Table of crystals that contain selenium with band gap and effective hole mass

The table lists band gap and effective hole mass for 7 crystals that contain selenium. We compute all values with r2SCAN+D3(BJ) in GPAW. The structures come from an earlier relaxation with PBEsol, a different method from the one used here.

```
crystal  structure  band gap (eV)  hole mass (mₑ)
Na4SeS        Pmmn          2.765             1.5
BaSe2       I4/mmm          1.314             0.8
CdPbSeS        R3m          0.862             0.4
ZnCdSeS       P3m1          1.162             0.4
CdSe      wurtzite          1.129             0.3
CdHgSeS       P3m1          0.323             0.1
ZnHgSe2       P3m1          0.364             0.1
```

The effective hole mass and the band gap tend to rise together here: a larger effective hole mass usually comes with a larger band gap. Compare CdPbSeS with CdSe: the effective hole mass of CdPbSeS is larger (0.4 mₑ against 0.3 mₑ), and still its band gap is smaller, at 0.862 eV against 1.129 eV. The band gap is largest for Na4SeS (2.765 eV) and smallest for CdHgSeS (0.323 eV).